### Results for crystals with the rock-salt structure: minimum direct gaps

The minimum direct gaps of 9 crystals with the rock-salt structure are listed below. They were computed with GPAW, using HSE06@PBE. All structures had first been relaxed with LDA. The mean atomic mass in the table was not calculated. It is taken from the formula.

| crystal | mean atomic mass (u) | minimum direct gap (eV) |
|---|---|---|
| AgI | 117.39 | 3.8 |
| SrSe | 83.30 | 3.7 |
| RbF | 52.23 | 8.4 |
| BaSe | 108.15 | 2.9 |
| CaO | 28.04 | 6.0 |
| BaS | 84.70 | 3.1 |
| SrO | 51.81 | 5.1 |
| KF | 29.05 | 8.9 |
| MgO | 20.15 | 6.9 |

Of all crystals in the table, KF has the largest minimum direct gap, at 8.9 eV. The smallest minimum direct gap belongs to BaSe, at 2.9 eV. The mean atomic mass and the minimum direct gap tend to move in opposite directions. Where the mean atomic mass is higher, the minimum direct gap is mostly smaller. AgI does not fit the pattern when set beside BaS. Its mean atomic mass is higher (117.39 u against 84.70 u). Its minimum direct gap is larger (3.8 eV against 3.1 eV). The mean atomic mass is almost equal for RbF (52.23 u) and SrO (51.81 u). The minimum direct gap, however, is 8.4 eV for RbF and 5.1 eV for SrO.